Table of mean nearest-neighbour distance and effective electron mass for crystals that contain aluminium

The following entries cover 19 crystals that contain aluminium. Their mean nearest-neighbour distance and effective electron mass are calculated values, obtained with r2SCAN in VASP 6.6.1.

```
crystal                mean nearest-neighbour distance (Å)  electron mass (mₑ)
LuTa2AlO8 (P2)                                       1.934               2.474
Sc2Al2InN5 (Immm)                                    2.122               0.699
YAl2Cu3O6 (C2/m)                                     1.894               0.682
ScAl2B5N8 (Cm)                                       1.655               0.482
YAl3O6 (R3)                                          1.903               0.472
Sc3Al3B2N8 (Pm)                                      1.785               0.433
Al5InN6 (P3m1)                                       1.902               0.430
Al2O3 (Pbcn)                                         1.857               0.380
Y2AlBN4 (Cm)                                         1.772               0.376
YSc2Al2N5 (R3m)                                      2.188               0.333
Al3InAs4 (Amm2)                                      2.476               0.310
AlInO3 (Imma)                                        1.937               0.308
Na2AlBSe4 (I-4)                                      2.327               0.243
ZnAl2Se4 (I-4)                                       2.408               0.215
InAlN2 (P3m1)                                        1.951               0.174
AlAgTeSe (I2_12_12_1)                                2.538               0.162
Al4GaB3As8 (Cm)                                      2.223               0.160
AlIn6As6P (Cm)                                       2.574               0.037
AlIn5As6 (Cm)                                        2.578               0.031
```

In this table the largest effective electron mass belongs to LuTa2AlO8 (2.474 mₑ) and the smallest to AlIn5As6 (0.031 mₑ). As a rule, though not without exceptions, the crystals whose effective electron mass is larger have the smaller mean nearest-neighbour distance. The tendency does not hold for Sc2Al2InN5 and Y2AlBN4. With an effective electron mass of 0.699 mₑ, Sc2Al2InN5 exceeds Y2AlBN4 (0.376 mₑ), while its mean nearest-neighbour distance of 2.122 Å is larger than the 1.772 Å of Y2AlBN4. LuTa2AlO8 and Sc3Al3B2N8 also depart from the tendency: LuTa2AlO8 has the larger effective electron mass (2.474 mₑ against 0.433 mₑ), yet its mean nearest-neighbour distance of 1.934 Å is larger than the 1.785 Å of Sc3Al3B2N8. Although the effective electron mass of Al3InAs4 (0.310 mₑ) is close to that of AlInO3 (0.308 mₑ), the mean nearest-neighbour distance is 2.476 Å for the one and 1.937 Å for the other. Crystals that contain oxygen, 5 in number, show a mean effective electron mass of 0.863 mₑ, compared with 0.292 mₑ for the rest.